## Calculated mean nearest-neighbour distance and formation energy of crystals that contain bismuth

The following table gathers calculated values of the mean nearest-neighbour distance and formation energy for 9 crystals that contain bismuth. All of them come from r2SCAN+D3(BJ) calculations carried out in GPAW.

| crystal | structure | mean nearest-neighbour distance (Å) | formation energy (eV/atom) |
|---|---|---|---|
| NaBiF4 | R-3m | 2.332 | −2.6954 |
| CuBiSCl2 | Cmcm | 2.546 | −0.7857 |
| BiI | CsCl type | 3.474 | 0.1316 |
| Bi8TeSe3 | P3m1 | 3.016 | −0.1563 |
| Bi2Te3 | R-3m | 3.096 | −0.2638 |
| SnBiBr | P3m1 | 3.038 | −0.1859 |
| BiTeI | P3m1 | 3.117 | −0.5337 |
| Bi2Se3 | R-3m | 2.895 | −0.4351 |
| LiBiF4 | R-3m | 2.213 | −2.6267 |

The formation energy spans a range from −2.6954 eV/atom for NaBiF4 to 0.1316 eV/atom for BiI. On the whole, the mean nearest-neighbour distance is larger in crystals whose formation energy is higher, although not in every case. The tendency breaks down for Bi8TeSe3 and BiTeI: Bi8TeSe3 has the higher formation energy of the two (−0.1563 eV/atom against −0.5337 eV/atom), yet its mean nearest-neighbour distance (3.016 Å) is smaller than that of BiTeI (3.117 Å).